# Crystals of four elements compared by densities of states near the Fermi level

The 17 crystals of four elements in this table are compared by densities of states near the Fermi level. The calculations used PBEsol and were run in GPAW with local orbitals. All calculations used structures previously relaxed with r2SCAN. The mean atomic mass is obtained from the formula alone and is not an outcome of the calculations. Whether every crystal listed here can actually be made is not settled by such calculations, and some are known only on paper.

\begin{tabular}{lrr}
\hline
crystal & mean atomic mass (u) & DOS within 0.2 eV of the Fermi level (states/eV per atom) \\
\hline
Si2GeSnC2 (P3m1) & 45.3 & 0.140 \\
NaSr2SiCl (P4mm) & 52.4 & 0.276 \\
NaSr2SiBr (P4mm) & 61.2 & 0.168 \\
ZnCu2PbS4 (I-4) & 66.0 & 0.278 \\
ZnCu2PbS4 (I-42m) & 66.0 & 0.282 \\
WMoSi3Ge (Amm2) & 72.8 & 0.099 \\
HfTaNb2C4 (Cmmm) & 74.2 & 0.332 \\
Cu2HgPbS4 (I-42m) & 82.9 & 0.278 \\
ScBi2S4I (P4/mmm) & 89.8 & 0.161 \\
Zn2SnTe2Se (P-3m1) & 97.3 & 0.188 \\
Ge2SnTe2Se (P-3m1) & 99.7 & 0.020 \\
Ga2In2Te3Se (Pmm2) & 103.9 & 0.416 \\
Cd2SnTe2Se (P-3m1) & 113.0 & 0.167 \\
TaAlCuPt (F-43m) & 116.6 & 0.496 \\
AlAgPbTe4 (I-4) & 121.8 & 0.177 \\
Ga2InBi2As (I-4m2) & 124.5 & 0.115 \\
Hg2SnTe2Se (P-3m1) & 142.3 & 0.286 \\
\hline
\end{tabular}

- Of the crystals listed, TaAlCuPt has the highest density of states near the Fermi level, 0.496 states/eV per atom, and Ge2SnTe2Se has the lowest, 0.020 states/eV per atom.
- Sorted by density of states near the Fermi level, the crystals show no systematic order in mean atomic mass.
- The 3 crystals that contain germanium have a mean density of states near the Fermi level of 0.086 states/eV per atom. For the others the mean is 0.259 states/eV per atom.
- The density of states near the Fermi level hardly differs between ZnCu2PbS4 (I-42m) and Hg2SnTe2Se, 0.282 states/eV per atom against 0.286 states/eV per atom, whereas the mean atomic mass differs clearly, 66.0 u against 142.3 u.